# Comparing volume per atom and formation energy among crystals that contain tungsten

For 17 crystals that contain tungsten, we collect here the volume per atom and formation energy as calculated with PBEsol using VASP. Unlike the other columns, the mean atomic mass comes from the formula alone rather than from the calculations.

```
crystal	mean atomic mass (u)	volume per atom (Å³)	formation energy (eV/atom)
WMo2N3 (P-3m1)	69.63	9.86	-0.56
HfTi2WO8 (Imm2)	48.84	11.13	-2.92
TaWO4 (Cmmm)	71.46	11.35	-2.29
ZrHf4W3C8 (Cm)	90.80	11.44	-0.62
LiInW2O6 (Fm-3m)	58.54	12.05	-1.88
CoWGe (P-62m)	105.13	13.13	-0.01
TaNbW2Si8 (P-1)	72.18	13.89	-0.50
WP (rock salt)	107.41	14.89	0.34
Ta2NbAl12W (Pmmm)	60.15	15.41	-0.30
Ti2W5 (C2/m)	144.99	15.64	-0.05
PdWGe (P4/nmm)	120.96	15.81	-0.01
CoAgW4 (R-3m)	150.36	15.91	0.80
Zr2Cr2ReW (C2/m)	109.42	16.14	-0.17
Ta7W (P2/m)	181.31	17.38	-0.01
YTaW3Mo (R3m)	152.89	18.09	0.10
TaWTe3Se (Pm)	137.76	24.13	-0.30
CaMgW2Se8 (I-4)	88.65	26.08	-0.45
```

The volume per atom spans from 9.86 Å³ for WMo2N3 up to 26.08 Å³ for CaMgW2Se8. The volume per atom and the mean atomic mass tend to rise together, with a larger volume per atom generally accompanied by a higher mean atomic mass. CaMgW2Se8 does not fit this tendency: its volume per atom is larger than that of Ti2W5 (26.08 Å³ against 15.64 Å³), yet its mean atomic mass is lower (88.65 u against 144.99 u). On average, the volume per atom comes to 11.51 Å³ for the 3 crystals that contain oxygen and to 16.27 Å³ for the others. Compare Ta2NbAl12W (volume per atom 15.41 Å³, mean atomic mass 60.15 u) with Ti2W5 (volume per atom 15.64 Å³, mean atomic mass 144.99 u): nearly equal in volume per atom, yet clearly apart in mean atomic mass.